### Crystals that contain vanadium: formation energy and Fermi velocity

The table lists formation energy and Fermi velocity for 7 crystals that contain vanadium, calculated with PBEsol in VASP.

```
crystal  structure  formation energy (eV/atom)  mean Fermi velocity (×10⁵ m/s)
TaVGe2        Pmm2                     −0.2055                           4.394
V3Re        P4/mmm                     −0.2595                           4.019
V2ZnAl      P4/mmm                     −0.1223                           2.815
VFe2     CdI2 type                      0.0762                           2.727
HfV3          Cmmm                      0.1749                           2.605
LiVSO          R3m                     −1.6424                           2.571
VFeC          P3m1                     −0.1826                           2.214
```

The Fermi velocity ranges from 2.214 ×10⁵ m/s for VFeC to 4.394 ×10⁵ m/s for TaVGe2. In this set, formation energy shows no clear dependence on Fermi velocity. Similar Fermi velocity does not mean similar formation energy: HfV3 and LiVSO have 2.605 ×10⁵ m/s and 2.571 ×10⁵ m/s, yet 0.1749 eV/atom and −1.6424 eV/atom.